# Density, Debye temperature and Young's modulus across crystals that contain scandium

The table lists the density, Debye temperature and Young's modulus of 7 crystals that contain scandium, all calculated with LDA in CP2K 2026.2.

```
crystal	structure	density (g/cm³)	elastic Debye temperature (K)	Young's modulus (GPa)
Sc3BBi	Pm-3m	6.157	415.6	168
Sc2ZnCd	Heusler	5.857	324.0	103
Sc4CN3	Pm-3m	4.344	857.5	358
Sc6TlSnB2	Fm-3m	5.369	443.5	166
ScZnInO4	R3m	5.590	459.8	152
YScP2O8	I-4m2	4.133	650.8	202
Sc3AlN4	P-43m	3.507	545.2	139
```

The density spans from 3.507 g/cm³ for Sc3AlN4 to 6.157 g/cm³ for Sc3BBi. The Debye temperature and the density tend to move in opposite directions. Where the Debye temperature is higher, the density is mostly lower. An exception appears between Sc4CN3 (Debye temperature 857.5 K, density 4.344 g/cm³) and Sc3AlN4 (Debye temperature 545.2 K, density 3.507 g/cm³). The Debye temperature is higher for Sc4CN3, but its density is higher.